**Crystals that contain molybdenum, calculated mean nearest-neighbour distance and formation energy**

Below are mean nearest-neighbour distance and formation energy for 14 crystals that contain molybdenum. These are calculated values, obtained with PBEsol in SIESTA. Mean atomic mass comes from the chemical formula, not from the calculations.

| crystal | mean atomic mass (u) | mean nearest-neighbour distance (Å) | formation energy (eV/atom) |
|---|---|---|---|
| VW2MoO10 (Cm) | 48.18 | 1.8809 | -2.215 |
| SrMoSnO6 (P312) | 44.25 | 2.0186 | -2.200 |
| WMoO6 (Pmma) | 46.97 | 1.8225 | -2.185 |
| WMo3O12 (P1) | 41.48 | 1.7836 | -2.082 |
| CrMoO6 (P4/n) | 30.49 | 1.7126 | -1.805 |
| TiMoN2 (P-3m1) | 42.96 | 2.1312 | -1.400 |
| TiNb2MoN4 (P-3m1) | 48.21 | 2.1684 | -1.377 |
| TiMoS3 (P2_1/m) | 48.00 | 2.3880 | -1.363 |
| NbWMo2Si8 (I-4m2) | 57.78 | 2.6237 | -0.553 |
| W2MoSi5Ge (C2) | 75.19 | 2.5664 | -0.354 |
| TaW2Mo (Pmmm) | 161.15 | 2.7458 | -0.114 |
| Ni6WMo (P-6m2) | 78.99 | 2.5107 | -0.060 |
| AgPtMo2 (Pmm2) | 123.71 | 2.7168 | 0.100 |
| AgMo3 (P4/mmm) | 98.93 | 2.7115 | 0.429 |

Of all crystals listed, AgMo3 has the highest formation energy (0.429 eV/atom) and VW2MoO10 the lowest (-2.215 eV/atom). In most cases, the crystal with the larger mean nearest-neighbour distance also has the higher formation energy. VW2MoO10 and CrMoO6 go against this tendency. VW2MoO10 has the larger mean nearest-neighbour distance of the two (1.8809 Å against 1.7126 Å). Yet its formation energy is lower: -2.215 eV/atom against -1.805 eV/atom. The mean formation energy is -2.097 eV/atom for crystals that contain oxygen, of which there are 5. For the rest it is -0.521 eV/atom.

These calculations do not tell us whether each crystal can be made. Some of them exist only on paper.